### Point defects in crystals that contain platinum and their calculated outward shift of the neighbours, maximum shift of a host atom and defect formation energy

We calculated the outward shift of the neighbours, maximum shift of a host atom and defect formation energy of 10 point defects in crystals that contain platinum with PBEsol as implemented in VASP, and the table that follows reports the values obtained.

| crystal | crystal structure | defect | mean outward shift of neighbours (Å) | max. shift of a host atom (Å) | defect formation energy (eV) |
|---|---|---|---|---|---|
| Pt2Si3 | P6_3/mmc | Pt vacancy, cell of 29 atoms | −0.133 | 0.60 | 1.09 |
| Al6Pt6W | Cm | Al vacancy (site 1 of 4), cell of 25 atoms | −0.078 | 0.20 | 1.88 |
| HfPtSi | Pnma | Si vacancy, cell of 23 atoms | −0.071 | 0.16 | 3.00 |
| Pt3TeSe4S | Cm | S-on-Se antisite (site 4 of 4), cell of 27 atoms | −0.024 | 0.04 | 0.05 |
| LaYPt4Si4 | Cmmm | Si-on-Pt antisite (site 1 of 2), cell of 30 atoms | −0.044 | 0.06 | 1.08 |
| Al8Cu2PtRu | C222 | Al vacancy (next to 11 Al, 2 Cu and 2 Pt), cell of 35 atoms | −0.017 | 0.20 | 1.33 |
| Ti4Pt4SiGe3 | Amm2 | Ge vacancy (site 2 of 2), cell of 23 atoms | 0.031 | 0.04 | 4.04 |
| PtS2 | – | Pt vacancy, sheet, cell of 35 atoms | −0.117 | 0.60 | 2.91 |
| PdPtTeS | Pmm2 | Te vacancy, cell of 31 atoms | −0.051 | 0.18 | 3.08 |
| TiPt | Pmma | Pt vacancy, cell of 31 atoms | −0.031 | 0.12 | 1.45 |

Within the table, the Ge vacancy in Ti4Pt4SiGe3 has the highest defect formation energy, at 4.04 eV, while the S-on-Se antisite in Pt3TeSe4S has the lowest, at 0.05 eV. The values of maximum shift of a host atom give no useful indication of the defect formation energy within this set of crystals.